## Crystals that contain silver: computed density, bulk modulus and mean nearest-neighbour distance

We calculated the density, bulk modulus and mean nearest-neighbour distance of 15 crystals that contain silver. The method was PBEsol, and the program was the unnamed code. The results are in the table. The mean atomic mass was not a result of the calculations. It followed from the formula.

```
crystal           structure  mean atomic mass (u)  density (g/cm³)  bulk modulus (GPa)  mean nearest-neighbour distance (Å)
KMnAgCl6               P312                 46.07              2.8                15.7                               2.4053
NaGa2AgTe4              I-4                 97.59              5.1                36.5                               2.6861
AlAgHg2Te4            I-42m                130.80              6.8                45.7                               2.6960
Ag2GeTe3             Cmc2_1                111.86              6.1                47.5                               2.6414
Ga2CuAgTe3Se             Pc                 96.58              5.9                53.4                               2.4949
Al2CuAgTe4            I-42m                 91.97              5.4                54.3                               2.5904
In2Cu3Ag               P3m1                 88.02              9.0                96.9                               2.6324
Ag8Sn                I4/mmm                109.07             10.5               110.7                               2.8639
Zr4Ti4Cu3Ag            I4mm                 71.24              6.9               120.3                               2.7275
CuAgPt         half-Heusler                122.17             12.5               146.6                               2.5082
Cu3Ag            Cu3Au type                 74.63              9.7               151.2                               2.6197
Co2Cu2AgAuSn2          Pmmm                 98.40             11.2               154.9                               2.6405
Cu2AgAu              I4/mmm                107.98             12.7               155.1                               2.6668
Cu5Ag                P4/mmm                 70.93              9.6               156.3                               2.5173
CoCu2Ag               P-6m2                 73.47              9.7               160.1                               2.5218
```

We saw a tendency in the table. Where the bulk modulus was higher, the density was mostly higher too. Compare Cu5Ag with CuAgPt. The bulk modulus of Cu5Ag was 156.3 GPa, that of CuAgPt was 146.6 GPa. The density came to 9.6 g/cm³ and 12.5 g/cm³. So the density of Cu5Ag was lower, against the tendency. The density was highest for Cu2AgAu (12.7 g/cm³) and lowest for KMnAgCl6 (2.8 g/cm³). Among the crystals that contain tellurium, 5 in all, the density averaged 5.9 g/cm³. The remaining crystals averaged 9.5 g/cm³.

A calculation of this kind says nothing on whether a crystal can be made. Some of these are known only on paper.